# Sheets that contain tellurium and their computed electron affinity, ionisation energy and mean nearest-neighbour distance

These are my rVV10 results from the unnamed code for 10 sheets that contain tellurium, listing the electron affinity, ionisation energy and mean nearest-neighbour distance of each.

```
crystal,form,electron affinity (eV),ionisation energy (eV),mean nearest-neighbour distance (Å)
CoMoTeO6,2 layers,5.71,6.378,1.876
Mo5Te2Se8,2 layers,4.05,5.109,2.590
Al2GaTe3,single layer,3.59,5.144,2.605
Sc2TeSe2,3 layers,4.75,5.756,2.725
HfTiGe2Te8,single layer,4.34,4.803,2.764
WMoTe4,3 layers,3.99,4.856,2.765
WTe2,4 layers,3.88,4.764,2.768
MoTe4Br,single layer,4.32,5.329,2.818
ScInTe3,2 layers,4.85,5.254,2.858
ThTe2I2,3 layers,4.74,5.479,3.032
```

- I get the largest electron affinity for CoMoTeO6, 5.71 eV, and the smallest electron affinity for Al2GaTe3, 3.59 eV.
- As a rough trend, the entries with a higher ionisation energy also have a larger electron affinity.
- It doesn't hold for every pair. For Al2GaTe3 I get an ionisation energy of 5.144 eV and an electron affinity of 3.59 eV, for HfTiGe2Te8 an ionisation energy of 4.803 eV and an electron affinity of 4.34 eV, so Al2GaTe3 has the higher ionisation energy but its electron affinity is smaller.